**On the mean nearest-neighbour distance, band gap and bulk modulus of crystals that contain sulfur**

The 12 crystals that contain sulfur in the following table are characterised by their mean nearest-neighbour distance, band gap and bulk modulus, each value being the result of a calculation with HSE06 in VASP.

| crystal | structure | mean nearest-neighbour distance (Å) | band gap (eV) | bulk modulus (GPa) |
|---|---|---|---|---|
| Be4SO3 | P-43m | 1.7472 | 3.991 | 174.0 |
| ScCuS2 | R-3m | 2.2530 | 2.403 | 68.2 |
| AlCdPS | R3m | 2.3709 | 2.832 | 74.5 |
| AlAgS2 | P3m1 | 2.4115 | 2.858 | 81.6 |
| Al2GaAg3S6 | P31m | 2.4140 | 2.465 | 79.4 |
| MgS | zinc blende | 2.4500 | 4.543 | 59.9 |
| MgCdS2 | P-4m2 | 2.4770 | 3.162 | 59.8 |
| Mg4TeS3 | Cm | 2.4921 | 2.808 | 51.7 |
| Mg2TeS | Cm | 2.5465 | 2.805 | 45.3 |
| CdS | zinc blende | 2.5507 | 2.132 | 59.2 |
| Cd2SeS | I-42d | 2.5811 | 1.766 | 55.2 |
| Mg4Te3S | Cm | 2.6269 | 2.697 | 40.6 |

The bulk modulus broadly moves against the mean nearest-neighbour distance, so that crystals whose mean nearest-neighbour distance is larger tend to have a bulk modulus that is lower. The tendency does not hold everywhere. Compared with ScCuS2, AlAgS2 has the larger mean nearest-neighbour distance (2.4115 Å against 2.2530 Å) but a bulk modulus that is higher, 81.6 GPa against 68.2 GPa.